Using GFN1-xTB in tblite, we calculated the density and mean nearest-neighbour distance of 7 crystals that contain aluminium, and the results are listed below. Mean atomic mass needs no calculation of the crystal. It is fixed by the formula.

```
crystal             mean atomic mass (u)  density (g/cm³)  mean nearest-neighbour distance (Å)
Al3InBP5 (Cm)                         36              3.0                               2.2732
Al7BP8 (R3m)                          28              2.3                               2.3267
AlGa2InP4 (Pm)                        51              3.7                               2.4213
AlGa2As2P (P3m1)                      58              4.2                               2.4271
AlInP2 (F-43m)                        51              3.6                               2.4482
Al3GaIn4As2P6 (Pm)                    59              4.1                               2.4640
AlInAsP (P-4m2)                       62              4.3                               2.4660
```

The largest mean nearest-neighbour distance in the table belongs to AlInAsP (2.4660 Å). The smallest mean nearest-neighbour distance belongs to Al3InBP5 (2.2732 Å). Crystals with a larger mean nearest-neighbour distance tend to have a higher mean atomic mass as well, though there are exceptions. Exceptions exist. Take Al7BP8: its mean nearest-neighbour distance, 2.3267 Å, is larger than that of Al3InBP5, 2.2732 Å. Yet its mean atomic mass, 28 u, is lower than that of Al3InBP5, 36 u.